**The density, formation energy and volume per atom of crystals of three elements**

The following table summarises calculated density, formation energy and volume per atom for 13 crystals of three elements, obtained with r2SCAN in VASP. Of the quantities in the table, the mean atomic mass is the one that follows from the formula rather than from a calculation.

| crystal | structure | density (g/cm³) | mean atomic mass (u) | formation energy (eV/atom) | volume per atom (Å³) |
|---|---|---|---|---|---|
| CdPb3Se4 | C2/m | 7.833 | 131 | -0.663 | 27.822 |
| Hf3Ge4Sn | P-43m | 6.864 | 118 | 0.291 | 28.569 |
| AlAgTe2 | P-4m2 | 5.280 | 98 | -0.409 | 30.665 |
| In3CoNi2 | Cmmm | 8.471 | 87 | -0.096 | 17.015 |
| WCS | C2/m | 10.618 | 76 | 0.287 | 11.880 |
| MgCuSb | P6_3/mmc | 5.691 | 70 | -0.148 | 20.386 |
| TaGaO4 | C2/m | 6.962 | 52 | -2.701 | 12.510 |
| Ba3Mn2O8 | R-3m | 5.336 | 50 | -2.586 | 15.555 |
| TiNb3Al12 | Im-3m | 4.326 | 41 | -0.345 | 15.602 |
| NaGaSi | P4/nmm | 3.239 | 40 | -0.074 | 20.641 |
| Zr2SiN4 | spinel | 5.351 | 38 | -1.374 | 11.817 |
| InPO4 | Cmmm | 5.824 | 35 | -1.766 | 9.969 |
| Cr2CoO4 | spinel | 5.199 | 32 | -2.144 | 10.353 |

The mean atomic mass and the volume per atom broadly rise together. Where the mean atomic mass is higher, the volume per atom is usually larger too. Comparing WCS with NaGaSi shows a departure from the tendency: WCS has the higher mean atomic mass (76 u versus 40 u) but the smaller volume per atom (11.880 Å³ versus 20.641 Å³).